# Calculated elastic constant C33, elastic constant C13 and volume per atom for crystals of space group P4/mmm

Using the unnamed code at the r2SCAN+D3(BJ) level, we calculated the elastic constant C33, elastic constant C13 and volume per atom of 6 crystals of space group P4/mmm. The values are listed below.

```
crystal   C33 (GPa)  C13 (GPa)  volume per atom (Å³)
TaNbC2        792.0        112                 11.07
TiNbCN        687.9        137                 10.33
TiNbPC        475.1         73                 13.08
TiNbAsC       421.1         71                 14.03
SrZrTeO2      139.6         19                 21.06
SrCaSbI       113.6          8                 35.43
```

Of the crystals in the table, SrCaSbI has the largest volume per atom (35.43 Å³) and TiNbCN the smallest volume per atom (10.33 Å³). Ranking the crystals by volume per atom gives precisely the opposite order to ranking them by elastic constant C13. Averaged over the 3 crystals that contain titanium, the volume per atom is 12.48 Å³. The remaining crystals average 22.52 Å³.